**Results for point defects in crystals that contain magnesium: substitution energy and maximum gap near the Fermi level**

For 6 point defects in crystals that contain magnesium I calculated the substitution energy and maximum gap near the Fermi level with PBE, using ABINIT 10.8.3. The results are in the table.

```
crystal    crystal structure                      defect  substitution energy (eV)  max. gap near the Fermi level (eV)
MgTiO3                   R-3   V-doped, cell of 40 atoms                      2.57                                 2.6
BaMgCl2F2                 Cm   O-doped, cell of 24 atoms                      1.91                                 3.2
Mg2ZnO3                 Immm  Ga-doped, cell of 30 atoms                      1.31                                 2.4
MgHg4S5                  R3m  Sb-doped, cell of 30 atoms                      1.04                                 0.3
Mg3Zn5O8                Imm2  La-doped, cell of 32 atoms                      0.02                                 1.5
MgZn2O3                   Cm  Ga-doped, cell of 36 atoms                     −0.10                                 1.3
```

O-doped BaMgCl2F2 had the largest maximum gap near the Fermi level in the table (3.2 eV), and Sb-doped MgHg4S5 had the smallest maximum gap near the Fermi level (0.3 eV). There was a general tendency for a larger maximum gap near the Fermi level to go with a higher substitution energy. This did not hold for O-doped BaMgCl2F2 compared with V-doped MgTiO3. With a larger maximum gap near the Fermi level of 3.2 eV against 2.6 eV, O-doped BaMgCl2F2 still had a lower substitution energy, 1.91 eV against 2.57 eV.